**Outward shift of the neighbours and maximum gap near the Fermi level of scandium vacancies**

The table lists outward shift of the neighbours and maximum gap near the Fermi level for 12 scandium vacancies. All values were calculated with PBEsol in VASP.

| crystal | crystal structure | defect | mean outward shift of neighbours (Å) | max. gap near the Fermi level (eV) |
|---|---|---|---|---|
| Sc3AlN4 | P4/mmm | Sc vacancy (site 2 of 2), cell of 31 atoms | 0.12 | 0.5 |
| MgSc2S4 | spinel | Sc vacancy, cell of 27 atoms | 0.22 | 1.6 |
| ScInO3 | R32 | Sc vacancy, cell of 39 atoms | 0.20 | 2.8 |
| ScInN2 | P4/nmm | Sc vacancy, cell of 31 atoms | 0.15 | 0.9 |
| Sc3InN4 | I4/mmm | Sc vacancy (site 1 of 2), cell of 31 atoms | 0.14 | 0.8 |
| Sc4AlN5 | I4/m | Sc vacancy, cell of 29 atoms | 0.13 | 0.6 |
| ScAuSn | half-Heusler | Sc vacancy, cell of 23 atoms | 0.01 | 0.3 |
| Sc4AlInN6 | Cm | Sc vacancy (site 3 of 4), cell of 35 atoms | 0.15 | 1.1 |
| ScAlN2 | Cm | Sc vacancy (site 3 of 3), cell of 35 atoms | 0.10 | 0.6 |
| MgSc2Se4 | spinel | Sc vacancy, cell of 27 atoms | 0.14 | 1.1 |
| ScIn3N4 | Pm-3m | Sc vacancy, cell of 31 atoms | 0.16 | 0.2 |
| YSc3InN5 | Imm2 | Sc vacancy (site 3 of 3), cell of 29 atoms | 0.21 | 1.3 |

Crystals with a larger maximum gap near the Fermi level mostly have a larger outward shift of the neighbours as well. One exception involves the Sc vacancy in Sc3InN4 and the Sc vacancy in ScIn3N4. Of the two, the Sc vacancy in Sc3InN4 has the larger maximum gap near the Fermi level, 0.8 eV to 0.2 eV. Its outward shift of the neighbours, at 0.14 Å, is smaller than the 0.16 Å of the Sc vacancy in ScIn3N4. Of all entries, the Sc vacancy in ScInO3 has the largest maximum gap near the Fermi level (2.8 eV). The Sc vacancy in ScIn3N4 has the smallest (0.2 eV). The 8 crystals that contain nitrogen have a mean maximum gap near the Fermi level of 0.8 eV. The others average 1.4 eV.